### Minimum optical phonon frequency and Young's modulus of crystals of space group C2

Let me start with what is in the table: 16 crystals of space group C2 and their minimum optical phonon frequency and Young's modulus, each value from a SevenNet 0.13.0 calculation with SevenNet-l3i5.

| crystal | min. optical phonon at Γ (cm⁻¹) | Young's modulus (GPa) |
|---|---|---|
| ZnCrSi | 58.9 | 110 |
| Si2CO6 | 122.4 | 142 |
| AlInHgTe2Se2 | 33.1 | 34 |
| Ga3In2Sb5 | 48.4 | 40 |
| ScAlN2O8 | 107.0 | 47 |
| Zr3Hf3O2 | 64.2 | 124 |
| Ga3In2N5 | 128.6 | 181 |
| GeC3O8 | 106.9 | 154 |
| Ga3In2P5 | 83.4 | 94 |
| YTiTa2O8 | 90.2 | 124 |
| ScGaSi2O7 | 141.7 | 178 |
| Ga3In2As5 | 67.9 | 69 |
| Si3Ge2SnN8 | 119.3 | 247 |
| YSc4GaN6 | 70.0 | 286 |
| Al8Cu2PtRu | 62.6 | 59 |
| HfSi5Ge6 | 43.2 | 56 |

If we look down the minimum optical phonon frequency column, ScGaSi2O7 has the highest minimum optical phonon frequency, 141.7 cm⁻¹, while AlInHgTe2Se2 has the lowest minimum optical phonon frequency, 33.1 cm⁻¹. There's a trend here: go to a higher Young's modulus and the minimum optical phonon frequency tends to be higher too.

Take Zr3Hf3O2 and ScAlN2O8, though. The Young's modulus of Zr3Hf3O2 is higher, 124 GPa to 47 GPa, but its minimum optical phonon frequency, at 64.2 cm⁻¹, is lower than the 107.0 cm⁻¹ of ScAlN2O8. Next, YSc4GaN6 and Si2CO6 give us one more exception. Even though YSc4GaN6 has the higher Young's modulus (286 GPa, compared with 142 GPa for Si2CO6), the minimum optical phonon frequency of YSc4GaN6 is lower, at 70.0 cm⁻¹ against 122.4 cm⁻¹. Here's one grouping: 6 crystals that contain oxygen, with a mean minimum optical phonon frequency of 105.4 cm⁻¹, and the others, with a mean of 71.5 cm⁻¹.

Whether all of these crystals can be made is not something these calculations show, and some are known only on paper.